### Computed values for crystals of three elements: formation energy and lattice thermal conductivity at 300 K

Here we have 7 crystals of three elements. For each one the table gives the formation energy and lattice thermal conductivity at 300 K. These are calculated values, from PET-OMat-S+D3(BJ) runs in UPET.

| crystal | formation energy (eV/atom) | lattice thermal conductivity at 300 K (W/(m K)) |
|---|---|---|
| Al5InSb6 (C222) | -0.048 | 15 |
| TiCoAs (half-Heusler) | -0.881 | 32 |
| Zn2CdSe3 (P3m1) | -0.600 | 4 |
| CuInS2 (P-4m2) | -0.547 | 10 |
| Ga5InN6 (P3m1) | -0.481 | 85 |
| TiCoSb (half-Heusler) | -0.705 | 27 |
| Mg2TeSe (I-42d) | -1.008 | 7 |

In this set, Al5InSb6 has the highest formation energy: -0.048 eV/atom. Mg2TeSe lies at the other end, with -1.008 eV/atom. Now compare formation energy and lattice thermal conductivity at 300 K. In this table there is no clear relation between them. Compare two groups. Group one: the 3 crystals that contain indium, with a mean formation energy of -0.359 eV/atom. Group two: the rest, with -0.798 eV/atom.